## Crystals that contain tungsten, calculated Fermi velocity, product of resistivity and mean free path and basal-plane Drude plasma energy

For 7 crystals that contain tungsten, the Fermi velocity, product of resistivity and mean free path and basal-plane Drude plasma energy were calculated with PBEsol. The calculations were run in GPAW, and the results are collected in the table.

| crystal | structure | mean Fermi velocity (×10⁵ m/s) | resistivity × mean free path (×10⁻¹⁶ Ω m²) | basal-plane Drude plasma energy (eV) |
|---|---|---|---|---|
| NbW2 | P-3m1 | 8.033 | 7.871 | 7.8 |
| WMo2 | P-3m1 | 7.568 | 6.770 | 8.1 |
| WMo | P4/nmm | 5.268 | 7.621 | 7.6 |
| Ta2W | P-3m1 | 4.806 | 6.035 | 7.3 |
| TiTaW2 | P4mm | 4.359 | 5.697 | 7.1 |
| V3W | P4/mmm | 3.924 | 4.349 | 7.5 |
| Ta2CuW | P4/mmm | 3.169 | 8.696 | 4.8 |

The Fermi velocity of NbW2, 8.033 ×10⁵ m/s, is the highest value in the table. At the other end, 3.169 ×10⁵ m/s is obtained for Ta2CuW. When the crystals are compared by basal-plane Drude plasma energy, those with the higher values are mostly found to have a higher Fermi velocity too. An exception is found for WMo2 and NbW2: the basal-plane Drude plasma energy of WMo2 is higher (8.1 eV against 7.8 eV), yet its Fermi velocity is lower (7.568 ×10⁵ m/s against 8.033 ×10⁵ m/s). Averaged over the 3 crystals that contain tantalum, the Fermi velocity is 4.111 ×10⁵ m/s. For the remaining crystals, the average is 6.198 ×10⁵ m/s.